Listed below are 9 crystals that contain caesium together with their band gap and formation energy, each obtained from a PBE calculation in VASP.

| crystal | structure | band gap (eV) | formation energy (eV/atom) |
|---|---|---|---|
| CsLaBi | I4/mmm | 0.000 | -0.5556 |
| CsNb2InO7 | P4/mmm | 0.000 | -2.1443 |
| CsNaF3 | cubic perovskite | 0.000 | -2.1226 |
| Cs2NbSbO6 | P4/mmm | 0.000 | -1.7477 |
| Cs4PbTeC | R3m | 1.068 | 0.0374 |
| CsGaTeSe | Fmmm | 1.272 | -0.8066 |
| CsGeI2Cl | Pmmm | 1.831 | -1.0356 |
| Cs2CdPbBr2Cl4 | P4/mmm | 1.869 | -1.4702 |
| Cs3ICl2 | P-6m2 | 3.687 | -1.8445 |

Of the crystals listed, Cs4PbTeC has the highest formation energy, at 0.0374 eV/atom, and CsNb2InO7 the lowest formation energy, at -2.1443 eV/atom. Within this set, knowing the band gap of a crystal says little about its formation energy.